# Films that contain gallium: electron affinity, surface energy and ionisation energy

We calculated electron affinity, surface energy and ionisation energy for 8 films that contain gallium. All values come from PBEsol calculations carried out in Quantum ESPRESSO 7.5.

```
crystal             crystal structure    film  electron affinity (eV)  surface energy (J/m²)  ionisation energy (eV)
Ga2InSb3(100)                    Imm2   4.4 Å                   3.867                   0.43                    4.82
GaB2As3(110)                   Cmc2_1  10.7 Å                   4.064                   0.93                    4.85
AlGa4Sb2As3(11-20)                R3m   6.2 Å                   4.824                   0.62                    4.92
AlGa2Sb2P(11-20)                 P3m1   6.3 Å                   4.900                   0.60                    4.98
Ga3AsP2(010)                     Imm2  11.7 Å                   4.293                   0.88                    5.11
AlGaO3(110)                      C2/m  11.6 Å                   3.939                   2.10                    5.93
GaInO3(10-10)                P6_3/mmc   8.6 Å                   4.999                   1.01                    6.17
AlGaHgO4(11-20)                   R3m   4.7 Å                   4.996                   0.43                    6.83
```

In most pairs of crystals, the one with the higher ionisation energy also has the larger electron affinity. A departure from this pattern is seen for AlGaO3(110) and AlGa4Sb2As3(11-20). Their ionisation energies are 5.93 eV and 4.92 eV, so AlGaO3(110) has the higher ionisation energy, but the electron affinities are 3.939 eV and 4.824 eV, so the electron affinity of AlGaO3(110) is smaller. The electron affinity ranges from 3.867 eV for Ga2InSb3(100) to 4.999 eV for GaInO3(10-10).